Calculated substitution energy, change in volume per atom and distance to the site's neighbours of arsenic-doped crystals

The table that follows reports the substitution energy, change in volume per atom and distance to the site's neighbours of 14 arsenic-doped crystals, each calculated with PBEsol in VASP 6.6.1.

\begin{tabular}{lrrrrr}
\hline
crystal & crystal structure & defect & substitution energy (eV) & change in volume (\%) & mean distance to neighbours (Å) \\
\hline
Ca2Au2Pb & P4/mbm & As-doped, cell of 30 atoms & -0.151 & -1.4 & 3.38 \\
Pb3Se2S & I4/mmm & As-doped, cell of 30 atoms & 1.599 & -0.9 & 2.95 \\
Ti8Si7Ge & Fmmm & As-doped, cell of 32 atoms & -0.011 & 1.8 & 2.80 \\
ZrRuP & P-62m & As-doped, cell of 27 atoms & 0.822 & 0.9 & 2.68 \\
Zr10Sn7 & P-31m & As-doped, cell of 34 atoms & -2.472 & -1.2 & 2.66 \\
MgZn2S3 & P3m1 & As-doped, cell of 48 atoms & 3.312 & 0.7 & 2.49 \\
NiBi & NiAs type & As-doped, cell of 32 atoms & -0.199 & -1.6 & 2.49 \\
Si7C & Amm2 & As-doped, cell of 32 atoms & -1.904 & 3.9 & 2.49 \\
Mg4ZnO5 & C2/m & As-doped, cell of 30 atoms & 9.523 & 8.5 & 2.39 \\
HfTi3N2 & Amm2 & As-doped, cell of 24 atoms & 4.257 & 6.2 & 2.38 \\
Mg7ZnO8 & P2/m & As-doped, cell of 32 atoms & 10.242 & 8.0 & 2.37 \\
NiWP & P-62m & As-doped, cell of 27 atoms & 1.414 & 1.2 & 2.28 \\
Si4PbC5 & P3m1 & As-doped, cell of 30 atoms & 2.112 & 4.8 & 2.28 \\
Si4GeC3 & Amm2 & As-doped, cell of 32 atoms & -0.600 & -1.1 & 2.27 \\
\hline
\end{tabular}

The change in volume per atom and the substitution energy largely move together, so a larger change in volume per atom mostly comes with a higher substitution energy. An exception is As-doped Si7C: its change in volume per atom is larger than that of As-doped Pb3Se2S (3.9 % against −0.9 %), yet its substitution energy is lower (−1.904 eV against 1.599 eV). Averaged over the 3 crystals that contain magnesium, the substitution energy is 7.692 eV, compared with 0.442 eV for the remaining ones.

The defects are neutral, and their energies refer to atoms exchanged with the pure elements.